### Survey of band gaps across crystals that contain antimony

The band gaps tabulated here were calculated for 17 crystals that contain antimony. The calculations used r2SCAN0 and were run in VASP 6.6.1. Each structure had already been relaxed with PBEsol, and these calculations were performed on the resulting geometries. Unlike the other columns, the mean atomic mass is taken from the formula rather than from the calculations.

```
crystal          structure  mean atomic mass (u)  band gap (eV)
Al5Sb2As3               Cm                    60          2.648
AlInSbAs              Pmm2                    85          1.801
K2ZnCdSb2            P-6m2                    83          1.629
Ga3SbAsP              P3m1                    73          1.303
SrHfSb2Te2            P4mm                   127          0.000
In3SbAsP              P3m1                    95          0.820
Si3Sb4O12            I-43d                    40          6.324
Al4Sb3P               Amm2                    63          1.968
InAlSb2             Pmc2_1                    96          2.163
ScPdSb        half-Heusler                    91          1.170
ZrCoSb        half-Heusler                    91          2.367
Al3SbAsP              P3m1                    51          1.980
Li2NbSbO6             Amm2                    32          4.200
Al3In2Sb2As3            Cm                    78          2.358
KMgSb               P4/nmm                    62          2.952
Mg3Sb2               P-3m1                    63          1.530
SrMg2Sb2             P-3m1                    76          2.444
```

The mean atomic mass and the band gap broadly move in opposite directions: entries whose mean atomic mass is higher mostly have a band gap that is smaller. ZrCoSb and Mg3Sb2 illustrate an exception: the mean atomic mass of ZrCoSb (91 u) is higher than that of Mg3Sb2 (63 u), but the band gap of ZrCoSb (2.367 eV) is larger than that of Mg3Sb2 (1.530 eV). The comparison of InAlSb2 with Ga3SbAsP gives a further counter-example. The mean atomic mass of InAlSb2 is higher (96 u versus 73 u), yet its band gap is larger, at 2.163 eV as opposed to 1.303 eV. In terms of band gap, Si3Sb4O12 (6.324 eV) and SrHfSb2Te2 (0.000 eV) mark the two ends of the range.